Using VASP with BLYP, density, mean nearest-neighbour distance and band gap were computed for 12 crystals that contain zinc, and these values make up the table below. Only the mean atomic mass was obtained without calculation, simply from the formula.

```
crystal,mean atomic mass (u),density (g/cm³),mean nearest-neighbour distance (Å),band gap (eV)
Ti3Zn2W (P4/mmm),76.4,7.673,2.760,0.000
ZnFeCoSi (F-43m),52.1,6.754,2.552,0.000
ZnSnN2 (P3m1),53.0,5.971,2.098,0.000
ZrZnN2 (P3m1),46.2,5.903,2.079,2.124
Mg3ZnCd2O6 (Pm),38.3,4.515,2.040,1.035
LiZnAs (half-Heusler),49.1,4.336,2.636,0.221
Mg3Zn2CdO6 (Pm),34.3,4.281,2.021,1.278
MgZnO2 (Pm),30.4,4.018,2.005,1.732
Li2Zn2AsP (P-4m2),41.8,3.906,2.571,0.660
Y3ZnTlP4 (P-43m),73.4,3.819,2.676,1.215
ZnS (zinc blende),48.7,3.802,2.400,1.776
LiZnP (half-Heusler),34.4,3.415,2.536,1.183
```

- Next, set mean atomic mass against mean nearest-neighbour distance. On the whole, the crystals with a higher mean atomic mass are those with a larger mean nearest-neighbour distance.
- ZnSnN2 runs against this trend. Its mean atomic mass is higher than that of Li2Zn2AsP (53.0 u against 41.8 u), yet its mean nearest-neighbour distance is smaller (2.098 Å against 2.571 Å).
- Both Mg3Zn2CdO6 and LiZnP have close values of mean atomic mass (34.3 u and 34.4 u), yet Mg3Zn2CdO6 has a mean nearest-neighbour distance of 2.021 Å and LiZnP one of 2.536 Å.